## Formation energy, lattice parameter a and band gap across crystals of space group Fm-3m that contain oxygen

For 9 crystals of space group Fm-3m that contain oxygen, the formation energy, lattice parameter a and band gap were computed at the WC level with GPAW. The table gives the results.

| crystal | formation energy (eV/atom) | a (Å) | band gap (eV) |
|---|---|---|---|
| BaSrHf2O6 | −3.3953 | 8.284 | 3.591 |
| BaSrZr2O6 | −3.3677 | 8.305 | 3.230 |
| Ba2ZnWO6 | −2.5230 | 8.096 | 2.971 |
| BaSrTi2O6 | −3.2071 | 7.885 | 1.809 |
| Ba2CoWO6 | −2.3685 | 8.043 | 0.000 |
| BaGe2PbO6 | −1.7976 | 7.769 | 0.000 |
| Ca2CoWO6 | −2.2852 | 7.757 | 0.000 |
| SrGe2PbO6 | −1.8556 | 7.662 | 0.000 |
| Ba2TaSnO6 | −2.6071 | 8.407 | 0.000 |

Ba2TaSnO6 reaches the largest lattice parameter a in the table (8.407 Å), while SrGe2PbO6 has the smallest (7.662 Å). As the lattice parameter a grows, the formation energy tends to fall, though not in every case. An exception appears between Ba2ZnWO6 (lattice parameter an 8.096 Å, formation energy −2.5230 eV/atom) and BaSrTi2O6 (lattice parameter a 7.885 Å, formation energy −3.2071 eV/atom). The lattice parameter a is larger for Ba2ZnWO6, but its formation energy is higher. Each step in BaSrTi2O6 7.885 Å, BaSrZr2O6 8.305 Å, BaSrHf2O6 8.284 Å takes one element one period further down its group, yet the lattice parameter a goes up at some steps and down at others.